## Films that contain iron: net spin moment per atom, work function and surface energy

This table contains 9 films that contain iron and their net spin moment per atom, work function and surface energy, each calculated with PBE in Quantum ESPRESSO.

```
crystal        crystal structure    film  net moment per atom (μB)  work function (eV)  surface energy (J/m²)
FeCoNi(001)                 P2/m  18.2 Å                      1.72               5.019                  2.362
FeNi(101)                 P4/mmm  16.5 Å                      1.68               4.890                  2.162
FeCo2Si(110)             Heusler   6.0 Å                      1.25               4.822                  1.958
Fe5Ni(100)                  Cmmm   6.0 Å                      2.41               4.748                  2.271
FeB(001)                    Pnma   4.0 Å                      1.01               4.735                  2.661
FeNiPt(11-20)               P3m1   4.0 Å                      1.40               4.719                  1.996
YFe2B2(100)               I4/mmm   7.2 Å                      0.56               4.332                  2.397
FeNi2(100)                I4/mmm   6.3 Å                      1.43               4.299                  2.342
FeCo(11-20)                 R-3m   7.6 Å                      2.21               4.111                  2.359
```

Within this set, the net spin moment per atom does not follow the surface energy in any clear way. At 2.41 μB, the net spin moment per atom of Fe5Ni(100) is the largest in the set. That of YFe2B2(100), 0.56 μB, is the smallest.